## Effective electron mass and effective hole mass of crystals that contain magnesium

The rows hold 11 crystals that contain magnesium. Their effective electron mass and effective hole mass are calculated values, obtained with PBE in GPAW. The mean atomic masses need no calculation. The formulas fix them.

```
crystal         structure  mean atomic mass (u)  electron mass (mₑ)  hole mass (mₑ)
Mg3Zn2Cd3Se3S5         Cm                    59               0.161           0.525
MgZn2CdS4            P3m1                    49               0.176           0.532
MgZn3O4              P3m1                    36               0.203           0.808
MgZn2CdTe4           P3m1                    97               0.089           0.250
MgZn2CdSe4           P3m1                    73               0.101           0.324
BaCaMgTeO6          F-43m                    43               0.352           1.164
MgTa2SnO8            Amm2                    53               1.037           1.519
Mg3Cd3SeS5           P3m1                    54               0.205           0.550
MgO                P6_3mc                    20               0.338           1.015
MgZn2CdO4              Pm                    41               0.169           0.536
Mg2Zn3SnSe3S3        P31m                    58               0.428           1.265
```

Sort the rows by effective hole mass, and the effective electron mass mostly rises along with it. Exceptions exist. Take MgZn3O4: its effective hole mass, 0.808 mₑ, is larger than that of Mg3Cd3SeS5, 0.550 mₑ. Yet its effective electron mass, 0.203 mₑ, is smaller than that of Mg3Cd3SeS5, 0.205 mₑ.